### Films with (11-20) faces and their mean nearest-neighbour distance and surface energy

We calculated the mean nearest-neighbour distance and surface energy of 9 films with (11-20) faces with PET-MAD-S 1.6 in UPET 0.3.1. The results are collected in the table below.

```
crystal          crystal structure    film  mean nearest-neighbour distance (Å)  surface energy (J/m²)
YAl2InN4(11-20)                R3m   6.3 Å                                2.006                  1.714
TaVN2(11-20)                 P-6m2   7.2 Å                                2.034                  3.353
WMoC2(11-20)                 P-6m2   8.7 Å                                2.117                  3.706
Zr2Hf2N3(11-20)                R3m   8.0 Å                                2.154                  2.397
Ga2AsP(11-20)                 P3m1   3.9 Å                                2.322                  0.574
MgHgS2(11-20)                  R3m   4.1 Å                                2.373                  0.303
HgSe(11-20)               wurtzite  10.9 Å                                2.638                  0.187
Ag(11-20)                 P6_3/mmc   5.7 Å                                2.804                  1.083
SnPbTeSe(11-20)                R3m   8.7 Å                                2.858                  0.229
```

- When the crystals are compared by mean nearest-neighbour distance, those with a larger mean nearest-neighbour distance mostly have a lower surface energy.
- WMoC2(11-20) and YAl2InN4(11-20) do not follow this tendency. WMoC2(11-20) has the larger mean nearest-neighbour distance (2.117 Å against 2.006 Å), but its surface energy is higher (3.706 J/m² against 1.714 J/m²).
- Although YAl2InN4(11-20) and TaVN2(11-20) are almost equal in mean nearest-neighbour distance (2.006 Å, 2.034 Å), they differ clearly in surface energy (1.714 J/m², 3.353 J/m²).